**Computed minimum optical phonon frequency, longitudinal speed of sound and shear modulus across crystals of space group C2/c**

Calculated minimum optical phonon frequency, longitudinal speed of sound and shear modulus for 15 crystals of space group C2/c (PBEsol, the unnamed code).

```
crystal    min. optical phonon at Γ (cm⁻¹)  longitudinal speed of sound (km/s)  shear modulus (GPa)
LaNbSe4                              40.82                                3.90                21.52
BaTiS4                               51.27                                4.01                12.54
YNbO4                               134.07                                6.59                67.55
LaNbS4                               66.01                                4.99                27.27
Ge3TeSe2                            -86.07                                4.46                44.52
Ca2In2O5                           -177.61                                5.80                48.47
Sr3Si2P4                             67.39                                5.37                33.85
SrCoGe2O6                            74.34                                5.63                42.93
LaBiO4                               91.69                                4.94                52.83
Co5B2                               109.52                                6.93                99.23
Fe5B2                               125.69                                7.00               112.39
LuBiO4                               85.92                                4.74                57.58
YBiO4                                99.33                                5.29                58.93
CaCdSi2O6                            74.60                                5.97                39.33
Sr3Si2Sb4                            31.84                                3.73                22.05
```

Range of minimum optical phonon frequency: from -177.61 cm⁻¹ for Ca2In2O5 up to 134.07 cm⁻¹ for YNbO4. Where the minimum optical phonon frequency is higher, the shear modulus tends to be higher as well. Against the trend, LaNbS4 has a shear modulus of 27.27 GPa, lower than the 48.47 GPa of Ca2In2O5, even though its minimum optical phonon frequency of 66.01 cm⁻¹ is higher than the -177.61 cm⁻¹ of Ca2In2O5. BaTiS4 and Ge3TeSe2 also go against the trend. BaTiS4 has the higher minimum optical phonon frequency (51.27 cm⁻¹ against -86.07 cm⁻¹), yet its shear modulus is lower (12.54 GPa against 44.52 GPa). The table gives imaginary frequencies as negative numbers. A structure with such a mode is not stable in this form.